Here we collect the density and mean nearest-neighbour distance of 18 crystals of space group Pm. The values come from calculations with PET-MAD-S 1.6, run in UPET. The column for mean atomic mass does not come from the calculations. It is taken from the formula.

| crystal | mean atomic mass (u) | density (g/cm³) | mean nearest-neighbour distance (Å) |
|---|---|---|---|
| MgZnCd6Hg2Te10 | 122 | 5.9 | 2.7940 |
| AlInSbAs | 85 | 4.9 | 2.5768 |
| Y2GaBSb4 | 93 | 5.7 | 2.5662 |
| Ti2Ta2Si3Ge | 77 | 8.1 | 2.5560 |
| Hf2Ti2Si3Ge | 76 | 7.8 | 2.5437 |
| ZrVSiGe | 61 | 6.3 | 2.5292 |
| Al3GaSb2As2 | 68 | 4.3 | 2.5276 |
| Al2Ga2AsP3 | 45 | 3.6 | 2.3759 |
| La2Y2N3F3 | 55 | 5.5 | 2.3400 |
| Si8Ge7C | 47 | 3.9 | 2.2622 |
| BaCaHf2O6 | 63 | 7.4 | 2.1579 |
| CrMo3CN3 | 49 | 8.5 | 2.1204 |
| NbWCN | 76 | 9.8 | 2.0016 |
| Al2Ga2PN3 | 33 | 4.3 | 1.9825 |
| YAl2Ga4InN8 | 41 | 5.4 | 1.9435 |
| TaVO5 | 45 | 5.9 | 1.8074 |
| SiGe5N8 | 36 | 5.0 | 1.8020 |
| Si5C7 | 19 | 3.3 | 1.7294 |

Of all crystals here, MgZnCd6Hg2Te10 has the largest mean nearest-neighbour distance, with 2.7940 Å. At the other end is Si5C7, with 1.7294 Å. There is a trend between the mean nearest-neighbour distance and the mean atomic mass. Crystals with a larger mean nearest-neighbour distance mostly show a higher mean atomic mass. An exception is Al2Ga2AsP3. Its mean nearest-neighbour distance of 2.3759 Å is larger than the 2.0016 Å of NbWCN. Its mean atomic mass of 45 u is lower than the 76 u of NbWCN. With 2.0016 Å and 1.9825 Å, NbWCN and Al2Ga2PN3 hardly differ in mean nearest-neighbour distance. In mean atomic mass they clearly do, with 76 u and 33 u.